**The density and volume per atom of crystals that contain nitrogen**

In this example, Quantum ESPRESSO 7.5 and PBEsol were used to calculate the density and volume per atom for 14 crystals that contain nitrogen, and the results are collected in the table below. Keep in mind that the mean atomic mass needs no calculation of this kind, since the formula already fixes it.

```
crystal     structure  density (g/cm³)  mean atomic mass (u)  volume per atom (Å³)
InAu2N         P4/mmm              9.8                 130.7                22.191
Ta2WCN2            Pm             14.5                  97.6                11.152
CrAlW2N2         P4mm             11.8                  79.1                11.102
Al4Ga2As5N       P3m1              4.3                  53.0                20.539
Ga4AsN3          P3m1              6.0                  49.5                13.748
Mn3N            P-6m2              8.3                  44.7                 8.936
TiNbN2           C2/m              7.1                  42.2                 9.908
Ga3AlN4         Pm-3m              6.6                  36.5                 9.149
NaAlBrN           R3m              2.5                  36.0                23.498
YScAlN3            Cm              5.0                  33.8                11.283
GaAlN2         Pca2_1              4.7                  31.2                10.912
Ti5C2N3          R-3m              5.3                  30.5                 9.532
FeCN2            Cmcm              4.1                  24.0                 9.645
ScB3N4           Amm2              3.5                  16.7                 8.015
```

As a general pattern, the density tends to be higher where the mean atomic mass is higher. Some crystals may not follow it. Looking closely, Al4Ga2As5N and Ga3AlN4 do not fit the pattern. The mean atomic mass is 53.0 u for Al4Ga2As5N and 36.5 u for Ga3AlN4, while the density is 4.3 g/cm³ for Al4Ga2As5N and 6.6 g/cm³ for Ga3AlN4, so the density of Al4Ga2As5N is lower. Although the atoms of Al4Ga2As5N are heavier than those of Ga3AlN4, they take up more room (20.539 Å³ against 9.149 Å³ per atom). Density is mean atomic mass over volume per atom, and here the larger volume outweighs the larger mass, so Al4Ga2As5N is less dense. Among these crystals, Ta2WCN2 has the highest density (14.5 g/cm³). The lowest value, 2.5 g/cm³, is found for NaAlBrN.